Numerical experiment: formation energy, minimum optical phonon frequency and density of crystals that contain tin

For each of 10 crystals that contain tin, the formation energy, minimum optical phonon frequency and density were calculated with SevenNet-0 in SevenNet 0.13.0 and entered in the table below.

```
crystal               formation energy (eV/atom)  min. optical phonon at Γ (cm⁻¹)  density (g/cm³)
Sn6Te5Se (C2/m)                          -0.3417                           -30.26              6.2
Zn2SnPbAs4 (Ama2)                        -0.1032                            31.49              5.8
SrCaNbSnO6 (P4mm)                        -2.4503                           -76.21              5.2
ScCuSn2O6 (Amm2)                         -1.5772                          -114.56              5.4
Ti4Co3Ni5Sn4 (P-43m)                     -0.4266                           -48.32              8.3
CdSnTeSe (Ima2)                          -0.3385                           -32.29              6.1
ZrGeSn2O8 (Pmm2)                         -1.8994                          -160.81              6.3
CuPdSn2 (Pnnm)                           -0.3000                            41.25              8.4
InNi3Sn3 (Cm)                            -0.2310                            64.85              8.4
Si5GeSn2 (Cmm2)                           0.0900                            81.07              3.9
```

The formation energy and the minimum optical phonon frequency broadly go together: crystals whose formation energy is higher mostly have a higher minimum optical phonon frequency. The tendency fails for Zn2SnPbAs4 relative to CuPdSn2: the formation energy is higher for Zn2SnPbAs4 (-0.1032 eV/atom, as against -0.3000 eV/atom), whereas the minimum optical phonon frequency is lower (31.49 cm⁻¹, as against 41.25 cm⁻¹). The highest formation energy belongs to Si5GeSn2 (0.0900 eV/atom) and the lowest to SrCaNbSnO6 (-2.4503 eV/atom). Negative values in the list of phonon frequencies stand for imaginary frequencies. A structure showing one or more of these is not stable in the present form. It should be borne in mind that these calculations say nothing about whether every crystal listed can be synthesised. Some are known only on paper.